### A comparison of crystals of space group R3 by formation energy, mean nearest-neighbour distance and density

My calculations with PET-OMat-S in UPET 0.3.1 gave the formation energy, mean nearest-neighbour distance and density of the 15 crystals of space group R3 shown in the table. The mean atomic mass follows from the formula of each crystal and was not obtained from the calculations.

| crystal | formation energy (eV/atom) | mean nearest-neighbour distance (Å) | density (g/cm³) | mean atomic mass (u) |
|---|---|---|---|---|
| Al5InN6 | -1.180 | 1.92 | 4.047 | 27.8 |
| Ga5InN6 | -0.402 | 1.98 | 6.103 | 45.6 |
| Zr3Hf3C2N2 | -1.099 | 2.27 | 9.744 | 86.1 |
| Mn3CoSi4 | -0.499 | 2.29 | 6.135 | 42.0 |
| Co3RuSi4 | -0.597 | 2.32 | 7.037 | 48.8 |
| VCr3Si4 | -0.323 | 2.34 | 5.343 | 39.9 |
| CoNi3Si4 | -0.453 | 2.34 | 6.411 | 43.4 |
| Si7Ge | 0.163 | 2.36 | 2.975 | 33.7 |
| Ni3PtSi4 | -0.364 | 2.39 | 8.140 | 60.4 |
| Ni4SiGe3 | -0.211 | 2.41 | 7.824 | 60.1 |
| FeCu3Si4 | 0.053 | 2.42 | 5.989 | 44.9 |
| Ru4SiPb3 | 0.355 | 2.53 | 12.108 | 131.7 |
| Y3Au3Se4S2 | -1.074 | 2.64 | 6.411 | 103.1 |
| CoIr3Sn4 | -0.041 | 2.72 | 13.227 | 138.8 |
| Pt4Bi3Sb5 | -0.348 | 2.74 | 11.359 | 168.0 |

As far as I can see, the mean atomic mass tends to be higher where the mean nearest-neighbour distance is larger, with some exceptions. I noticed at least one case that does not fit. With 2.36 Å, the mean nearest-neighbour distance of Si7Ge is larger than the 1.98 Å of Ga5InN6, but the mean atomic mass of Si7Ge is lower, at 33.7 u against 45.6 u. Likewise, FeCu3Si4 has a larger mean nearest-neighbour distance than Zr3Hf3C2N2 (2.42 Å and 2.27 Å), while the mean atomic mass I calculated for FeCu3Si4, 44.9 u, is lower than the 86.1 u I got for Zr3Hf3C2N2. The mean nearest-neighbour distance ranges from 1.92 Å for Al5InN6 to 2.74 Å for Pt4Bi3Sb5.